Calculated distance to the site's neighbours and change in volume per atom for point defects in crystals that contain silicon

All values in the table are calculated results: the distance to the site's neighbours and change in volume per atom of 9 point defects in crystals that contain silicon, obtained with PET-MAD-S 1.6 in UPET.

| crystal | crystal structure | defect | mean distance to neighbours (Å) | change in volume (%) |
|---|---|---|---|---|
| WSi3C4 | P3m1 | 16.7% Al | 1.9841 | 2.00 |
| Si6GeC5 | Cm | 16.7% Ga | 1.9888 | 1.55 |
| Si3Ge5 | P3m1 | 5% Ga | 2.3999 | 0.06 |
| SiGe5Sn4 | R3m | 20% N | 2.4015 | -6.27 |
| NiSi | Pmmn | 12.5% Zn, +0.75% biaxial strain in the (001) plane | 2.5417 | 0.92 |
| Ir2Si3 | P-3m1 | Ge-doped, cell of 30 atoms | 2.5621 | 1.02 |
| WSi2 | I4/mmm | 20% Ti | 2.6014 | 0.44 |
| ZnSiSb2 | P3m1 | 25% Ga | 2.6763 | 0.03 |
| W3Si5Ge | Fmm2 | 6.67% In | 2.7141 | 2.61 |

The largest change in volume per atom we found belongs to W3Si5Ge with 6.67% In, at 2.61 %. The smallest belongs to SiGe5Sn4 with 20% N, at -6.27 %. In this table we could not see any clear relation between the distance to the site's neighbours and the change in volume per atom. Si3Ge5 with 5% Ga and SiGe5Sn4 with 20% N have nearly the same distance to the site's neighbours (2.3999 Å and 2.4015 Å), but their changes in volume per atom are clearly different (0.06 % and -6.27 %).